**Survey of formation energies in crystals that contain aluminium**

The table lists the formation energies of 9 crystals that contain aluminium, calculated with PBE in VASP 6.6.1. Mean atomic masses are taken from the formulas, not from the calculations. These calculations leave open whether every crystal listed can be made. Some are known only on paper.

| crystal | structure | mean atomic mass (u) | formation energy (eV/atom) |
|---|---|---|---|
| SrAl3Ga | I-4m2 | 47.7 | -0.27 |
| Sc7AlN8 | R-3m | 28.4 | -1.80 |
| Al4Ni15Sn | P4/mmm | 55.4 | -0.38 |
| Al4Sb3As3P4 | R3m | 58.7 | -0.17 |
| AlGa3Au4O8 | P-3m1 | 72.0 | -1.34 |
| LuMg12Mn4Al12 | I-42m | 34.8 | 0.01 |
| Nd3Al8GaCo3 | Pm-3m | 59.7 | -0.40 |
| Er3Al6Ni | Cmcm | 72.2 | -0.42 |
| Ti3Al8 | C2/m | 32.7 | -0.35 |

The mean atomic mass and the formation energy show no evident connection here. The formation energy ranges from -1.80 eV/atom for Sc7AlN8 to 0.01 eV/atom for LuMg12Mn4Al12. The mean atomic mass hardly separates AlGa3Au4O8 (72.0 u) from Er3Al6Ni (72.2 u). Their formation energies, -1.34 eV/atom and -0.42 eV/atom, differ distinctly.